### The ionisation energy and minimum direct gap of films with (10-10) faces

Calculations with r2SCAN in VASP gave the ionisation energy and minimum direct gap of 13 films with (10-10) faces. The table below shows the results. The geometries come from an earlier relaxation with PBEsol.

| crystal | crystal structure | film | ionisation energy (eV) | minimum direct gap (eV) |
|---|---|---|---|---|
| Ge3Sn(10-10) | P-3m1 | 14.4 Å, H-capped | 4.4 | 0.39 |
| AlN(10-10) | wurtzite | 5.4 Å | 5.9 | 3.16 |
| InN(10-10) | – | 12 Å, In at the surface | 5.3 | 0.37 |
| InP(10-10) | wurtzite | 10.8 Å | 5.4 | 1.43 |
| BaCl2(10-10) | – | 14 Å, Cl at the surface | 7.2 | 5.24 |
| MgS(10-10) | P6_3mc | 6.9 Å | 6.5 | 3.78 |
| CdTe(10-10) | wurtzite | 15.9 Å | 5.5 | 1.61 |
| HgTe(10-10) | wurtzite | 16.0 Å | 5.0 | 0.44 |
| Mg2Zn3SnO6(10-10) | – | 10 Å, Sn at the surface | 5.5 | 1.54 |
| MgTe(10-10) | wurtzite | 7.9 Å | 6.2 | 3.09 |
| GaN(10-10) | wurtzite | 11.0 Å | 5.9 | 1.97 |
| SiC(10-10) | P6_3mc | 10.7 Å, H-capped | 5.2 | 2.96 |
| ZnS(10-10) | – | 10 Å, S at the surface | 6.2 | 2.87 |

Of the crystals in the table, BaCl2(10-10) has the highest ionisation energy, at 7.2 eV. Ge3Sn(10-10) has the lowest, at 4.4 eV. Most crystals with a higher ionisation energy also show a larger minimum direct gap. Compare Mg2Zn3SnO6(10-10) and SiC(10-10). The ionisation energy is 5.5 eV for Mg2Zn3SnO6(10-10) and 5.2 eV for SiC(10-10). The minimum direct gap is 1.54 eV for Mg2Zn3SnO6(10-10) and 2.96 eV for SiC(10-10). So Mg2Zn3SnO6(10-10) has the higher ionisation energy but the smaller minimum direct gap. A similar ionisation energy does not mean a similar minimum direct gap. InN(10-10) and SiC(10-10) have an ionisation energy of 5.3 eV and 5.2 eV, but a minimum direct gap of 0.37 eV and 2.96 eV.